## The electron affinity, minimum direct gap and ionisation energy of single layers

Here are 6 single layers, each with its electron affinity, minimum direct gap and ionisation energy. None of these numbers is measured. They come from revTPSS calculations that I ran in VASP 6.6.1. The geometries were relaxed beforehand, using PBE.

| crystal | electron affinity (eV) | minimum direct gap (eV) | ionisation energy (eV) |
|---|---|---|---|
| Zr3Se5S | 5.16 | 1.3 | 5.81 |
| GaAgBr4 | 4.65 | 1.6 | 6.25 |
| TiSn2S6 | 5.83 | 1.1 | 6.52 |
| PtSn2S6 | 4.83 | 2.0 | 6.44 |
| GaAuBr4 | 4.70 | 0.8 | 5.52 |
| SbAsTe2Se | 4.30 | 0.9 | 4.99 |

Crystals with a larger electron affinity mostly turn out to have a higher ionisation energy as well. The tendency does not hold for Zr3Se5S compared with GaAgBr4. Although the electron affinity of Zr3Se5S is larger (5.16 eV against 4.65 eV), its ionisation energy, 5.81 eV, is lower than the 6.25 eV of GaAgBr4.

If I separate the 3 crystals that contain sulfur from the others, their mean ionisation energy comes to 6.26 eV, compared with 5.59 eV. TiSn2S6 has the highest ionisation energy here (6.52 eV), while SbAsTe2Se sits at the other end with 4.99 eV.